Entries: 9 crystals that contain cadmium. For each, band gap and density as calculated with LDA (SIESTA).

| crystal | structure | band gap (eV) | density (g/cm³) |
|---|---|---|---|
| Cd3Os4Si3 | C2/m | 0.00 | 13.43 |
| CdPbS2 | Cm | 0.76 | 7.19 |
| Cd3Pd3Sb2 | Pm | 0.00 | 9.99 |
| CdGe2SnO7 | C2 | 1.75 | 5.82 |
| CdHgO2 | P4/mmm | 0.00 | 10.92 |
| CdPbS2 | Pmmn | 0.51 | 7.14 |
| In2Cd3SnO8 | Cm | 0.00 | 6.91 |
| ZrCdO3 | R3c | 2.71 | 6.66 |
| CdCO3 | R-3c | 3.02 | 5.23 |

Where the density is higher, the band gap is mostly smaller. Exception: CdPbS2 (Cm) has the higher density (7.19 g/cm³ vs 6.91 g/cm³ for In2Cd3SnO8), but its band gap is larger (0.76 eV vs 0.00 eV). Cd3Os4Si3 has the highest density in the table, 13.43 g/cm³. CdCO3 has the lowest, 5.23 g/cm³. 5 crystals contain oxygen. Their mean density is 7.11 g/cm³, against 9.44 g/cm³ for the rest.